# Notes on defect formation energy and maximum gap near the Fermi level of point defects in crystals that contain sulfur

Below are the defect formation energy and maximum gap near the Fermi level for 10 point defects in crystals that contain sulfur. All values are my own calculations, done with PBEsol in Quantum ESPRESSO 7.5.

```json
[
  {"crystal": "ZnCdC4S4N4", "crystal structure": "I-4", "defect": "N vacancy, cell of 27 atoms", "defect formation energy (eV)": 3.026, "max. gap near the Fermi level (eV)": 1.7},
  {"crystal": "Zn3Cd3Se5S", "crystal structure": "P3m1", "defect": "S-on-Se antisite (site 2 of 5), cell of 36 atoms", "defect formation energy (eV)": -0.278, "max. gap near the Fermi level (eV)": 0.6},
  {"crystal": "Zn4Te2SeS", "crystal structure": "P-42m", "defect": "Te-on-S antisite, cell of 32 atoms", "defect formation energy (eV)": 0.680, "max. gap near the Fermi level (eV)": 1.0},
  {"crystal": "Zn2BeS3", "crystal structure": "P3m1", "defect": "Zn vacancy (site 1 of 2), cell of 23 atoms", "defect formation energy (eV)": 3.792, "max. gap near the Fermi level (eV)": 2.8},
  {"crystal": "MgS", "crystal structure": "rock salt", "defect": "S interstitial, cell of 33 atoms", "defect formation energy (eV)": 5.554, "max. gap near the Fermi level (eV)": 2.4},
  {"crystal": "TiCdSb2S6", "crystal structure": "R3", "defect": "Sb vacancy (site 1 of 2), cell of 29 atoms", "defect formation energy (eV)": 2.508, "max. gap near the Fermi level (eV)": 0.3},
  {"crystal": "ZnS", "crystal structure": "R3m", "defect": "Zn vacancy (site 1 of 5), cell of 29 atoms", "defect formation energy (eV)": 2.434, "max. gap near the Fermi level (eV)": 1.9},
  {"crystal": "Mg3ZnS4", "crystal structure": "Cmmm", "defect": "Mg vacancy (site 2 of 2), cell of 31 atoms", "defect formation energy (eV)": 5.231, "max. gap near the Fermi level (eV)": 1.1},
  {"crystal": "Al2S3", "crystal structure": "R-3c", "defect": "Al vacancy, cell of 39 atoms", "defect formation energy (eV)": 3.281, "max. gap near the Fermi level (eV)": 2.3},
  {"crystal": "Mn2SeS", "crystal structure": "R-3m", "defect": "Se-on-S antisite, cell of 28 atoms", "defect formation energy (eV)": 0.507, "max. gap near the Fermi level (eV)": 0.2}
]
```

I get the highest defect formation energy for the S interstitial in MgS, at 5.554 eV, and the lowest defect formation energy for the S-on-Se antisite in Zn3Cd3Se5S, at -0.278 eV. On the whole, the maximum gap near the Fermi level is larger where the defect formation energy is higher. I note the Sb vacancy in TiCdSb2S6 against the Te-on-S antisite in Zn4Te2SeS as an exception: the defect formation energy is 2.508 eV vs. 0.680 eV, so the defect formation energy of the Sb vacancy in TiCdSb2S6 is higher, while its maximum gap near the Fermi level, 0.3 eV, is smaller than the 1.0 eV I get for the Te-on-S antisite in Zn4Te2SeS. Averaged over the 3 crystals that contain selenium, the defect formation energy is 0.303 eV. For the rest it is 3.689 eV.

For these energies the defects are neutral, and atoms are added or removed by exchange with the pure elements.